Using r2SCAN+D3(BJ) in GPAW, we calculated the density of states near the Fermi level, mean nearest-neighbour distance, formation energy and density of 12 crystals that contain tantalum, and the results are listed below.

| crystal | structure | DOS within 0.2 eV of the Fermi level (states/eV per atom) | mean nearest-neighbour distance (Å) | formation energy (eV/atom) | density (g/cm³) |
|---|---|---|---|---|---|
| YTaSe4 | P-6m2 | 1.076 | 2.72 | −1.031 | 6.54 |
| TaBiP2Cl2 | P-6m2 | 0.534 | 2.72 | 0.062 | 6.88 |
| TaTlSe4 | P-6m2 | 0.808 | 2.70 | −0.303 | 8.04 |
| TaNbTe2Se2 | P3m1 | 0.887 | 2.66 | −0.705 | 7.72 |
| HfTaSnSe6 | P3m1 | 0.277 | 2.65 | −0.942 | 7.19 |
| TaWTe2Se2 | P3m1 | 0.472 | 2.63 | −0.488 | 9.08 |
| TaPt2Te3Se3 | P3m1 | 0.421 | 2.61 | −0.463 | 9.13 |
| TaAlSe4 | P-6m2 | 0.974 | 2.58 | −0.665 | 6.55 |
| TiTaSe4 | P-3m1 | 0.433 | 2.57 | −1.113 | 6.91 |
| TiTaSnS6 | P3m1 | 0.277 | 2.48 | −1.126 | 4.88 |
| TaWS4 | P-6m2 | 0.389 | 2.43 | −1.132 | 7.31 |
| TiTaSnS6 | R3 | 0.196 | 2.43 | −1.109 | 4.72 |

The highest formation energy in the table belongs to TaBiP2Cl2 (0.062 eV/atom). The lowest formation energy belongs to TaWS4 (−1.132 eV/atom). There is a general tendency for the formation energy to be higher in crystals whose mean nearest-neighbour distance is larger. Exceptions exist. For YTaSe4, the mean nearest-neighbour distance is 2.72 Å and the formation energy −1.031 eV/atom, for TaPt2Te3Se3 they are 2.61 Å and −0.463 eV/atom, so the mean nearest-neighbour distance of YTaSe4 is larger while its formation energy is lower. Splitting the table, the 3 entries that contain sulfur come out at a mean formation energy of −1.122 eV/atom, compared with −0.628 eV/atom for the remainder.